Minimum direct gaps of crystals that contain cadmium

For 6 crystals that contain cadmium, the minimum direct gaps were calculated with r2SCAN using Quantum ESPRESSO 7.5. The results are collected in the following table. Prior to these calculations, the structures had been relaxed with PBE. The mean atomic mass is obtained from the formula of each compound and is therefore not an outcome of the calculations.

```
crystal   structure  mean atomic mass (u)  minimum direct gap (eV)
Cd4HgS5       I-4m2                  81.1                     0.89
CdPdO2         Pmna                  62.7                     1.19
Zn2CdS3        P3m1                  56.6                     1.80
CaZnCdS3       P3m1                  52.3                     1.92
Zn4CdS5       I-4m2                  53.4                     2.12
BaCdF4       P4/mmm                  54.3                     4.51
```

The mean atomic mass and the minimum direct gap show a broad tendency to run in opposite directions. Crystals with a higher mean atomic mass mostly have a smaller minimum direct gap. Against this tendency, BaCdF4 has a higher mean atomic mass than CaZnCdS3 (54.3 u and 52.3 u) but a larger minimum direct gap (4.51 eV and 1.92 eV).